For 9 crystals that contain oxygen I have put together the band gap, effective electron mass and effective hole mass below. None of these numbers are measured. They come from AM05 calculations run in Quantum ESPRESSO 7.5. Before these calculations, the structures were relaxed with PBE, which is a different method from the one used for the values here. I should add that the mean atomic mass was not calculated in the runs. You get it from the formula alone. Expect AM05 band gaps to be smaller than what is measured, as is usually the case.

| crystal | band gap (eV) | electron mass (mₑ) | mean atomic mass (u) | hole mass (mₑ) |
|---|---|---|---|---|
| ScBi3O6 (P-3m1) | 1.011 | 0.56 | 77 | 1.63 |
| KLaTaBiO6 (P4mm) | 1.708 | 0.38 | 66 | 0.85 |
| LiBiO3 (R-3) | 1.123 | 0.36 | 53 | 3.59 |
| ZnO (rock salt) | 0.648 | 0.16 | 41 | 0.77 |
| GeO2 (P6_322) | 2.882 | 0.46 | 35 | 2.55 |
| SiGe3O8 (P3) | 3.260 | 0.52 | 31 | 2.38 |
| SiGeO4 (P6_3) | 4.012 | 0.56 | 27 | 2.16 |
| Si3GeO8 (P3) | 4.397 | 0.66 | 24 | 1.94 |
| SiO2 (P6_322) | 5.473 | 0.56 | 20 | 1.72 |

On the whole, the effective electron mass goes up with the band gap: where the band gap is larger, the effective electron mass is mostly larger too. The tendency does not hold for GeO2 and ScBi3O6. Although GeO2 has a larger band gap (2.882 eV against 1.011 eV), its effective electron mass (0.46 mₑ) is smaller than that of ScBi3O6 (0.56 mₑ). Si3GeO8 has the largest effective electron mass in the table, at 0.66 mₑ. The smallest effective electron mass belongs to ZnO, at 0.16 mₑ.